Below are 8 crystals that contain manganese. Their volume per atom, elastic constant C33 and elastic constant C44 come from PET-OMat-S calculations carried out in UPET 0.3.1.

\begin{tabular}{lrrr}
\hline
crystal & volume per atom (Å³) & C33 (GPa) & C44 (GPa) \\
\hline
MnCrP2 (P-3m1) & 12.45 & 305 & 196.1 \\
TiMnP2 (P-3m1) & 14.51 & 268 & 135.2 \\
MnNi2Cu2 (I4/mmm) & 11.64 & 203 & 109.5 \\
MnCrBi2 (P-3m1) & 23.33 & 71 & 45.7 \\
Mn2CoPdSb2 (R3m) & 18.20 & 163 & 41.3 \\
Mn2NiPdSb2 (R3m) & 18.66 & 170 & 41.0 \\
Li2MnCoAs2 (P-4m2) & 14.78 & 95 & 25.7 \\
MnFeSb (P4/nmm) & 16.18 & 152 & 23.4 \\
\hline
\end{tabular}

A larger volume per atom tends to go with a lower elastic constant C33 in this table. For Mn2NiPdSb2 and Li2MnCoAs2, the volume per atom is 18.66 Å³ and 14.78 Å³, and the elastic constant C33 is 170 GPa and 95 GPa. Here the crystal with the larger volume per atom has the higher elastic constant C33, against the tendency. Among these crystals, MnNi2Cu2 has the smallest volume per atom, 11.64 Å³, while that of MnCrBi2 is largest, 23.33 Å³. With volumes per atom of 14.51 Å³ and 14.78 Å³, TiMnP2 and Li2MnCoAs2 are almost equal in this respect. Their elastic constants C33, 268 GPa and 95 GPa, are not.